Arsenic-doped crystals that contain phosphorus: substitution energy, gap between filled and empty levels and distance to the site's neighbours

Calculated substitution energy, gap between filled and empty levels and distance to the site's neighbours for 7 arsenic-doped crystals that contain phosphorus are given in the table. The calculations used PBE as implemented in GPAW 26.7.0.

```
crystal  crystal structure                                                               defect  substitution energy (eV)  gap between filled and empty levels (eV)  mean distance to neighbours (Å)
InP            zinc blende                                           As-doped, cell of 32 atoms                     0.051                                      0.41                           2.6447
NaGe3P3             Pmc2_1                                           As-doped, cell of 28 atoms                     0.069                                      1.07                           2.4658
P                        –                                    As-doped, sheet, cell of 32 atoms                     0.132                                      0.93                           2.3779
SiP                      –                                    As-doped, sheet, cell of 36 atoms                     0.190                                      1.85                           2.3930
Zn2PBr                 R3m   As-doped, +1% biaxial strain in the (0001) plane, cell of 28 atoms                     0.204                                      0.00                           2.3993
AlP            zinc blende                                           As-doped, cell of 32 atoms                     0.347                                      1.55                           2.4564
BP                   I-4m2  As-doped, +1.6% biaxial strain in the (001) plane, cell of 32 atoms                     0.823                                      1.02                           2.0664
```

In this set of crystals, the substitution energy and the gap between filled and empty levels do not appear to be related in any clear way. As-doped Zn2PBr shows the smallest gap between filled and empty levels (0.00 eV), and As-doped SiP the largest (1.85 eV).

The defect energies are for neutral defects, with atoms exchanged against the pure elements.